Calculated net spin moments per atom of crystals that contain cobalt

This table holds calculated net spin moments per atom for 9 crystals that contain cobalt. The calculations were done in VASP at the LDA level. The calculations used structures that had first been relaxed with PBEsol. The mean atomic mass in the table is not a result of the calculations. It follows directly from the formula.

```
crystal      structure  net moment per atom (μB)  mean atomic mass (u)
ZnCoO2            P3m1                      0.68                    39
CoNiPd2Pt2        P4mm                      0.65                   120
Mg2Cd3Co3O8         Pm                      0.56                    43
CoCuAgRh            P1                      0.55                    83
TiNb2Co4Ag        R-3m                      0.15                    72
CaCd9Co2        P6/mmm                      0.13                    97
Al3CoNiRh         Immm                      0.00                    50
TiNbCo4          F-43m                      0.00                    63
Ti2Al3Co          Pmm2                      0.00                    39
```

Sorting the crystals by mean atomic mass does not bring the net spin moment per atom into any recognisable order. Averaged over the 3 crystals that contain titanium, the net spin moment per atom is 0.05 μB. The remaining crystals give a mean of 0.43 μB.